Calculated maximum atomic spin moment and gap between filled and empty levels for point defects in crystals that contain oxygen

This table covers 8 point defects in crystals that contain oxygen. Its columns give the maximum atomic spin moment and gap between filled and empty levels. The numbers come from B3PW91 calculations run in VASP 6.6.1. Before these calculations, the structures were relaxed. The method used for that step was r2SCAN.

```
crystal     crystal structure                       defect  max. spin moment of an atom (μB)  gap between filled and empty levels (eV)
Mg2VO3                   Immm  V vacancy, cell of 47 atoms                               2.6                                     0.322
HfWO5                      Cc   Ta-doped, cell of 28 atoms                               0.6                                     1.978
Li3TaO4                 I-43m   Zn-doped, cell of 32 atoms                               0.4                                     1.589
CaAl2O4                P2_1/m                      3.12% P                               0.4                                     2.474
LiNbO2               P6_3/mmc    B-doped, cell of 32 atoms                               0.3                                     0.283
Mg3ZnGe2O8               R-3m   In-doped, cell of 28 atoms                               0.2                                     0.000
InCuO2                   R-3m    P-doped, cell of 28 atoms                               0.1                                     0.000
In2Si2O7                Fd-3m   Ga-doped, cell of 44 atoms                               0.1                                     0.000
```

Now compare the gap between filled and empty levels with the maximum atomic spin moment. Crystals with a larger gap between filled and empty levels mostly have a larger maximum atomic spin moment as well. This is a tendency, not a strict rule. Here is one exception. The gap between filled and empty levels of CaAl2O4 with 3.12% P is 2.474 eV, and that of the V vacancy in Mg2VO3 is 0.322 eV. So CaAl2O4 with 3.12% P has the larger gap between filled and empty levels. But the maximum atomic spin moment of CaAl2O4 with 3.12% P is smaller: 0.4 μB, compared with 2.6 μB for the V vacancy in Mg2VO3.